We calculated the surface energy, electron affinity, minimum direct gap and ionisation energy of 9 films that contain zinc with PBE, using Quantum ESPRESSO, and the results are collected in the following table.

| crystal | crystal structure | film | surface energy (J/m²) | electron affinity (eV) | minimum direct gap (eV) | ionisation energy (eV) |
|---|---|---|---|---|---|---|
| ZnP2O6(001) | C2/c | 7.1 Å | 1.0 | 4.9 | 2.0 | 6.8 |
| MgZnSeS(11-20) | P3m1 | 4.0 Å | 0.3 | 3.3 | 3.1 | 6.4 |
| MgZnSe2(11-20) | R3m | 4.1 Å | 0.3 | 3.4 | 2.7 | 6.1 |
| ZnS(110) | zinc blende | 11.6 Å | 0.4 | 3.8 | 2.3 | 6.1 |
| Zn3HgS4(010) | Cm | 7.9 Å | 0.3 | 4.2 | 1.9 | 6.1 |
| Zn3Cd2TeS4(11-20) | R3m | 6.1 Å | 0.2 | 3.9 | 1.8 | 5.6 |
| Zn3Te2S(010) | Cm | 6.3 Å | 0.3 | 3.7 | 1.6 | 5.3 |
| HgZnTe2(11-20) | R3m | 11.3 Å | 0.1 | 4.3 | 0.8 | 5.1 |
| Mg3ZnO4(110) | P4/mmm | 10.7 Å | 0.8 | 2.5 | 2.8 | 4.9 |

The minimum direct gap is largest for MgZnSeS(11-20) (3.1 eV) and smallest for HgZnTe2(11-20) (0.8 eV). As a rule, though not without exceptions, crystals whose minimum direct gap is larger have a smaller electron affinity. One departure from the trend involves ZnP2O6(001) and Zn3Te2S(010): ZnP2O6(001) has the larger minimum direct gap of the two (2.0 eV versus 1.6 eV) but the larger electron affinity (4.9 eV versus 3.7 eV). Separating the 3 crystals that contain magnesium from the others gives mean values of the minimum direct gap of 2.9 eV and 1.7 eV, respectively.